The following table gives calculated values of Fermi velocity, basal-plane Drude plasma energy and c-axis product of resistivity and mean free path for 10 crystals of four elements. The calculations were carried out in the unnamed plane-wave code at the r2SCAN level. The structures used here were not relaxed in the present calculations but had previously been relaxed with PBEsol.

```
crystal,structure,mean Fermi velocity (×10⁵ m/s),basal-plane Drude plasma energy (eV),c-axis product of resistivity and mean free path (×10⁻¹⁶ Ω m²)
TiAlNiRh,P4mm,3.313,3.7,6.82
NbAlPC,P3m1,5.537,3.7,10.51
TiAlCuRh,P4mm,3.458,4.4,13.14
TiGaAgRu,I-4m2,4.042,4.9,16.52
TiAlAgRu,I-4m2,3.710,4.7,18.25
NbAlCN,P3m1,2.285,3.3,18.59
CoNiCuMo,I-4m2,3.029,5.1,34.97
TiAlCoPt,P4mm,3.221,4.9,35.16
TiAlRhIr,P4mm,3.293,5.1,37.87
TiAlCoRh,P4mm,2.890,3.9,43.58
```

The Fermi velocity spans a range from 2.285 ×10⁵ m/s for NbAlCN up to 5.537 ×10⁵ m/s for NbAlPC. On the whole, the Fermi velocity is lower where the c-axis product of resistivity and mean free path is larger, even if not every pair of crystals follows this pattern.

Not all crystals follow the trend, as TiGaAgRu and TiAlNiRh show. The c-axis product of resistivity and mean free path is larger for TiGaAgRu (16.52 ×10⁻¹⁶ Ω m² versus 6.82 ×10⁻¹⁶ Ω m²), but the Fermi velocity of TiGaAgRu, 4.042 ×10⁵ m/s, is higher than that of TiAlNiRh, 3.313 ×10⁵ m/s. TiAlAgRu and NbAlCN have nearly the same c-axis product of resistivity and mean free path, 18.25 ×10⁻¹⁶ Ω m² and 18.59 ×10⁻¹⁶ Ω m², but clearly different values of Fermi velocity, namely 3.710 ×10⁵ m/s and 2.285 ×10⁵ m/s.

It should be kept in mind that such calculations cannot tell whether each of these crystals can be made, and several are known only on paper.